Computed values of bulk modulus and elastic constant C33 for crystals that contain indium

For 9 crystals that contain indium, the bulk modulus and elastic constant C33 were calculated with PBEsol using VASP 6.6.1. The results are collected in the following table.

| crystal | structure | bulk modulus (GPa) | C33 (GPa) |
|---|---|---|---|
| ScGaIn2N4 | R-3m | 196.1 | 383.08 |
| InCuO | P4_322 | 49.2 | 48.88 |
| GaInN2 | R-3m | 199.6 | 413.87 |
| YSc2InN4 | I4/mmm | 189.4 | 339.75 |
| In3SbN2 | I-4m2 | 83.4 | 95.51 |
| Ga3InN4 | P-4m2 | 172.2 | 244.81 |
| InPt2Ir | P4/mmm | 246.8 | 347.55 |
| BaIn2P2 | P6_3/mmc | 53.5 | 101.63 |
| Ga3In2P5 | R3m | 75.4 | 155.69 |

On the whole, the elastic constant C33 is higher where the bulk modulus is higher, though the tendency is not strict. In3SbN2 and BaIn2P2 run against this tendency. In3SbN2 has the higher bulk modulus of the two (83.4 GPa against 53.5 GPa), yet its elastic constant C33 is lower (95.51 GPa against 101.63 GPa). Of the crystals in the table, InPt2Ir has the highest bulk modulus (246.8 GPa) and InCuO the lowest (49.2 GPa).